# Calculated electron affinity, ionisation energy and minimum direct gap of single layers

What follows is a table of 12 single layers together with their electron affinity, ionisation energy and minimum direct gap. The values are not measured but calculated, using HSE06 as implemented in VASP. The crystal structures used here had been relaxed beforehand with PBEsol.

```
crystal   electron affinity (eV)  ionisation energy (eV)  minimum direct gap (eV)
Sc2SnTe4                     4.2                    5.23                     1.56
CdF2                         4.2                   10.23                     5.99
SnPbO2                       1.9                    5.20                     3.42
MoS3                         5.6                    6.54                     1.41
AlPS4                        3.7                    6.90                     3.33
CdPbBr4                      3.3                    7.33                     4.58
SnBi2Te4                     4.3                    5.36                     1.25
As2S3                        3.4                    6.26                     2.94
Na2O                         1.4                    3.32                     1.92
MgCl2                        1.7                    9.20                     7.51
TiGeO3                       3.5                    6.33                     3.19
SnBr2                        4.0                    6.93                     3.47
```

Of the crystals listed, MgCl2 has the largest minimum direct gap, 7.51 eV, and SnBi2Te4 the smallest, at 1.25 eV. Comparing the ionisation energy with the minimum direct gap, one finds that the two mostly rise together, a higher ionisation energy going with a larger minimum direct gap in most of the table. The tendency does not hold everywhere. Compared with SnPbO2, MoS3 has the higher ionisation energy (6.54 eV against 5.20 eV) but a minimum direct gap that is smaller, 1.41 eV against 3.42 eV.